### Films that contain zinc: calculated maximum atomic spin moment and surface energy

Calculations with VASP 6.6.1 at the PBEsol level yielded the maximum atomic spin moment and surface energy reported below for 18 films that contain zinc.

| crystal | crystal structure | film | max. spin moment of an atom (μB) | surface energy (J/m²) |
|---|---|---|---|---|
| ZnCoSO(11-20) | P3m1 | 5.2 Å | 2.5 | 0.22 |
| MnZnCl2F2(100) | Cmmm | 10.2 Å | 4.4 | 0.24 |
| CaMnZn2(100) | P4/nmm | 8.1 Å | 0.0 | 0.28 |
| MnZnTe2(11-20) | R3m | 8.7 Å | 4.3 | 0.34 |
| ZnCoTe2(11-20) | R3m | 6.2 Å | 1.6 | 0.37 |
| MnZnS2(11-20) | P3m1 | 7.7 Å | 4.3 | 0.48 |
| ZnCrTe2(11-20) | R-3m | 7.9 Å | 3.8 | 0.56 |
| CeZnSbO(100) | P4/nmm | 4.1 Å | 0.9 | 0.72 |
| EuZn3(110) | Fm-3m | 4.7 Å | 6.7 | 0.81 |
| EuZn2AsP(11-20) | P3m1 | 8.2 Å | 6.6 | 0.82 |
| EuZn2P2(11-20) | P-3m1 | 4.0 Å | 6.6 | 0.87 |
| Mn2ZnS3(001) | Immm | 5.3 Å | 4.1 | 1.00 |
| MgZnCuO3(11-20) | P3m1 | 6.4 Å | 0.6 | 1.05 |
| GdZnSi(11-20) | P-6m2 | 10.2 Å | 6.8 | 1.62 |
| ZnCo(11-20) | WC type | 6.4 Å | 1.6 | 1.77 |
| Mn2ZnNi(110) | P4/mmm | 4.1 Å | 3.6 | 1.81 |
| MnZn(110) | CsCl type | 6.2 Å | 3.4 | 1.85 |
| Mn2ZnAl(110) | P4/mmm | 7.7 Å | 3.0 | 2.06 |

Within this table, the surface energy and the maximum atomic spin moment show no clear relation to each other.